**Formation energy and band gap for crystals of space group Pbcm**

VASP calculations with PBEsol give the formation energy and band gap listed here for 7 crystals of space group Pbcm. Unlike the other columns, mean atomic mass needs no calculation beyond the formula.

```
crystal   mean atomic mass (u)  formation energy (eV/atom)  band gap (eV)
Ni2BC                       35                       0.172           0.00
Mn4BC                       40                      -0.220           0.00
GaInTeSe                    98                      -0.355           0.00
NaHSe                       34                      -0.574           2.20
NaHS                        19                      -0.703           3.01
NaHO                        13                      -1.372           3.40
BiOF                        81                      -1.881           3.00
```

Crystals with a larger band gap mostly have a lower formation energy. Compare NaHS and BiOF: the band gap is larger for NaHS (3.01 eV, against 3.00 eV), but the formation energy is higher (-0.703 eV/atom, against -1.881 eV/atom). Formation energy ranges from -1.881 eV/atom for BiOF to 0.172 eV/atom for Ni2BC.